**The maximum zone-centre phonon frequency without LO shift and volume per atom of crystals that contain lead**

The table lists the maximum zone-centre phonon frequency without LO shift and volume per atom of 11 crystals that contain lead, calculated with PET-MAD-S 1.6 in UPET.

<table>
<tr><th>crystal</th><th>structure</th><th>max. phonon at Γ, no LO shift (cm⁻¹)</th><th>volume per atom (Å³)</th></tr>
<tr><td>Cs2Pb2I3Br3</td><td>Pmm2</td><td>147.6</td><td>46.543</td></tr>
<tr><td>HgPbTeSe</td><td>P3m1</td><td>143.1</td><td>37.356</td></tr>
<tr><td>MgPbSe2</td><td>R3m</td><td>275.9</td><td>32.172</td></tr>
<tr><td>HgPbTe2</td><td>P4/mmm</td><td>91.4</td><td>31.990</td></tr>
<tr><td>Mg2Pb2As3P</td><td>R3m</td><td>342.1</td><td>28.699</td></tr>
<tr><td>Ca2Ge3Pb3</td><td>P-4m2</td><td>185.3</td><td>25.043</td></tr>
<tr><td>Zn2Hg3PbS6</td><td>P3m1</td><td>322.1</td><td>24.977</td></tr>
<tr><td>ZnPb2SeS2</td><td>P3m1</td><td>252.9</td><td>24.257</td></tr>
<tr><td>Zr2Pb2P3Cl3</td><td>P-6m2</td><td>324.5</td><td>23.220</td></tr>
<tr><td>Cu2GePbS4</td><td>I-4</td><td>335.0</td><td>21.726</td></tr>
<tr><td>AlPb2PS6</td><td>Fm-3m</td><td>368.6</td><td>20.238</td></tr>
</table>

Cs2Pb2I3Br3 has the largest volume per atom in the table at 46.543 Å³, while AlPb2PS6 has the smallest at 20.238 Å³. A higher maximum zone-centre phonon frequency without LO shift mostly goes with a smaller volume per atom. The trend does not hold for Mg2Pb2As3P and ZnPb2SeS2. Although the maximum zone-centre phonon frequency without LO shift of Mg2Pb2As3P is higher (342.1 cm⁻¹ versus 252.9 cm⁻¹), its volume per atom, 28.699 Å³, is larger than that of ZnPb2SeS2, 24.257 Å³. Likewise, Cs2Pb2I3Br3 combines a higher maximum zone-centre phonon frequency without LO shift than HgPbTe2 (147.6 cm⁻¹ vs. 91.4 cm⁻¹) with a larger volume per atom (46.543 Å³ vs. 31.990 Å³). For the 4 crystals that contain sulfur, the volume per atom averages 22.800 Å³, compared with 32.146 Å³ for the rest.